**Table of longitudinal speed of sound and shear modulus for crystals that contain germanium**

For 12 crystals that contain germanium, the table gives longitudinal speed of sound and shear modulus as calculated with MACE-MPA-0+D3(BJ) in MACE.

\begin{tabular}{lrrr}
\hline
crystal & structure & longitudinal speed of sound (km/s) & shear modulus (GPa) \\
\hline
LaTaGe2O8 & I-4m2 & 6.5 & 67.74 \\
ZnCdGeO4 & Pmma & 6.0 & 54.82 \\
MgCdGe2P4 & I-4 & 5.4 & 23.12 \\
Ge2CO6 & C2 & 5.8 & 40.64 \\
SiGe3Sn2N8 & C2 & 6.9 & 71.49 \\
GeSb2O5 & Cmc2\_1 & 4.1 & 27.91 \\
Ge3Sn3N8 & Imm2 & 6.9 & 99.50 \\
ZrGeO4 & P-42\_1m & 7.5 & 92.12 \\
GeC & zinc blende & 7.5 & 111.80 \\
GeSiC2 & P-4m2 & 9.0 & 131.67 \\
GeO2 & P3\_121 & 4.5 & 28.04 \\
SiGeSn2O8 & Imm2 & 7.3 & 91.50 \\
\hline
\end{tabular}

A higher longitudinal speed of sound tends to go with a higher shear modulus. Compare SiGeSn2O8 with Ge3Sn3N8: longitudinal speed of sound 7.3 km/s against 6.9 km/s, shear modulus 91.50 GPa against 99.50 GPa. The longitudinal speed of sound of SiGeSn2O8 is higher, and still its shear modulus is lower. Averaged over the 3 crystals that contain silicon, the shear modulus is 98.22 GPa, against 60.63 GPa for the others. GeSiC2 has the highest shear modulus, 131.67 GPa, and MgCdGe2P4 the lowest, 23.12 GPa.